This section turns to 6 crystals that contain nitrogen, whose formation energy, density and volume per atom were computed with PBEsol as implemented in VASP and are listed in the table that follows. It should be kept in mind that the mean atomic mass is determined by the formula and is not an outcome of the calculations.

```
crystal           formation energy (eV/atom)  mean atomic mass (u)  density (g/cm³)  volume per atom (Å³)
Ta4Nb2CN2 (P1)                       -0.9494                105.52            13.20                  13.3
TiNbWN3 (P3m1)                       -1.0850                 61.11            10.23                   9.9
V3WN4 (P-3m1)                        -1.1318                 49.09             9.26                   8.8
Zn3WN4 (P2_1)                        -0.1798                 54.50             7.28                  12.4
GaBSbN3 (Cm)                         -0.0740                 40.72             6.21                  10.9
Ga2B2SbAsN2 (Pm)                     -0.1174                 48.22             5.89                  13.6
```

As a rough tendency, rather than a strict rule, the mean atomic mass is higher for those crystals whose density is higher. An exception can be seen in V3WN4 compared with Zn3WN4, since V3WN4 has a higher density (9.26 g/cm³ as opposed to 7.28 g/cm³) but a lower mean atomic mass (49.09 u as opposed to 54.50 u). Although the atoms of Zn3WN4 are heavier, it is the less dense of the two, because they take up more room, with a volume per atom of 12.4 Å³ against 8.8 Å³ for V3WN4. Within this set, Ta4Nb2CN2 has the highest density, at 13.20 g/cm³, whereas Ga2B2SbAsN2 has the lowest density, at 5.89 g/cm³.